Net spin moment per atom and degree of spin polarisation near the Fermi level of crystals of space group Imma

Calculations with PBEsol in Quantum ESPRESSO gave net spin moment per atom and degree of spin polarisation near the Fermi level for 12 crystals of space group Imma. The results are listed below.

```
crystal  net moment per atom (μB)  degree of spin polarisation (%)
YVO3                        0.400                             98.5
FeCo                        2.203                             56.9
SrFePt                      0.888                             55.3
FePtB2                      0.174                             53.5
FePdB2                      0.203                             51.7
SrMnPt                      1.243                             48.9
FeNiB2                      0.188                             41.6
FeCoB2                      0.336                             33.0
SrRuS3                      0.321                             21.1
RuPbO3                      0.198                             20.6
AlCuRu                      0.152                             15.5
NbCoCu                      0.126                              7.5
```

The degree of spin polarisation near the Fermi level is highest for YVO3 (98.5 %) and lowest for NbCoCu (7.5 %). A larger net spin moment per atom mostly goes with a higher degree of spin polarisation near the Fermi level. Compare FeCoB2 and FePtB2. For FeCoB2, the net spin moment per atom is 0.336 μB, for FePtB2 it is 0.174 μB. So the net spin moment per atom of FeCoB2 is larger. But the degree of spin polarisation near the Fermi level of FeCoB2, 33.0 %, is lower than that of FePtB2, 53.5 %.